We calculate the defect formation energy and maximum shift of a host atom of 7 lithium interstitials. We use PET-MAD-S 1.6+D3(BJ) and run the calculations in UPET. The table below shows the results.

\begin{tabular}{lrrrr}
\hline
crystal & crystal structure & defect & defect formation energy (eV) & max. shift of a host atom (Å) \\
\hline
Sn2SeS3 & Imm2 & Li interstitial, cell of 25 atoms & -2.219 & 0.07 \\
WTeS & P-3m1 & Li interstitial, −2.25\% biaxial strain in the (0001) plane, cell of 25 atoms & -1.483 & 0.08 \\
SnC & P6\_3mc & Li interstitial, cell of 49 atoms & -0.464 & 0.08 \\
WMoS4 & P-6m2 & Li interstitial, cell of 25 atoms & -1.463 & 0.09 \\
Ga3Sb2As & I-4m2 & Li interstitial, cell of 31 atoms & -0.557 & 0.10 \\
GeS2 & I-42d & Li interstitial, cell of 31 atoms & -2.365 & 0.12 \\
Ge3N4 & P31c & Li interstitial, cell of 29 atoms & -1.720 & 0.16 \\
\hline
\end{tabular}

We find no clear link between the defect formation energy and the maximum shift of a host atom in these crystals. The maximum shift of a host atom ranges from 0.07 Å for the Li interstitial in Sn2SeS3 to 0.16 Å for the Li interstitial in Ge3N4.

The defects are neutral. Their energies are for atoms exchanged with the pure elements.